## Calculated mean nearest-neighbour distance and formation energy for crystals that contain arsenic

I calculated the mean nearest-neighbour distance and formation energy of 9 crystals that contain arsenic with PBE+D3(BJ), using CP2K, and collected the results in the following table. The column with the mean atomic mass was added from the formulas and was not an output of the calculations.

| crystal | mean atomic mass (u) | mean nearest-neighbour distance (Å) | formation energy (eV/atom) |
|---|---|---|---|
| LaGaAs (I-4m2) | 94.52 | 2.73 | -0.8865 |
| In5AsP4 (Imm2) | 77.29 | 2.57 | -0.2171 |
| GaIn2As3 (P3m1) | 87.35 | 2.56 | -0.1993 |
| In3AsP2 (C222_1) | 80.22 | 2.58 | -0.1916 |
| Ga3InSb2As2 (Amm2) | 89.67 | 2.57 | -0.1501 |
| In5SbAs2P2 (Imm2) | 90.77 | 2.62 | -0.1464 |
| In4Sb3As (Amm2) | 112.44 | 2.75 | -0.0780 |
| SiAsCl (Ima2) | 46.15 | 2.30 | -0.0617 |
| ZnGeAs2 (R3m) | 71.96 | 2.43 | -0.0553 |

- When the crystals were compared, those with a higher mean atomic mass mostly also had a larger mean nearest-neighbour distance.
- The trend was broken by GaIn2As3 and In5AsP4: although the mean atomic mass of GaIn2As3 (87.35 u) was higher than that of In5AsP4 (77.29 u), its mean nearest-neighbour distance (2.56 Å) was smaller than that of In5AsP4 (2.57 Å).
- The largest mean nearest-neighbour distance in the table was found for In4Sb3As, at 2.75 Å, while the smallest mean nearest-neighbour distance was that of SiAsCl, at 2.30 Å.